This table lists the substitution energy, distance to the site's neighbours and change in volume per atom of 7 cadmium-doped crystals, as calculated with MACE-MPA-0 in MACE 0.3.16.

\begin{tabular}{lrrrrr}
\hline
crystal & crystal structure & defect & substitution energy (eV) & mean distance to neighbours (Å) & change in volume (\%) \\
\hline
GaInAs2 & R3m & Cd-doped, cell of 28 atoms & 0.2 & 2.6869 & 1.5 \\
AlCuTeS & I2\_12\_12\_1 & Cd-doped, cell of 32 atoms & 0.7 & 2.6788 & 1.4 \\
ZrAl3 & I4/mmm & Cd-doped, cell of 32 atoms & 0.8 & 2.9432 & 1.1 \\
AlCuRu & half-Heusler & Cd-doped, cell of 24 atoms & 1.4 & 2.5181 & 1.8 \\
Al6CoCu2Ag & P3m1 & Cd-doped, cell of 30 atoms & 1.7 & 2.7913 & 3.2 \\
AlGaO3 & R3c & Cd-doped, cell of 40 atoms & 3.5 & 2.2441 & 2.3 \\
GaAl3N4 & Pm & Cd-doped, cell of 32 atoms & 4.6 & 2.2000 & 2.4 \\
\hline
\end{tabular}

Change in volume per atom ranges from 1.1 % for Cd-doped ZrAl3 to 3.2 % for Cd-doped Al6CoCu2Ag. Where the change in volume per atom is larger, the substitution energy tends to be higher too. Compared with Cd-doped ZrAl3, Cd-doped GaInAs2 has the larger change in volume per atom (1.5 % against 1.1 %), yet its substitution energy, at 0.2 eV against 0.8 eV, is lower.

Defect energies refer to neutral defects and to atoms exchanged with the pure elements.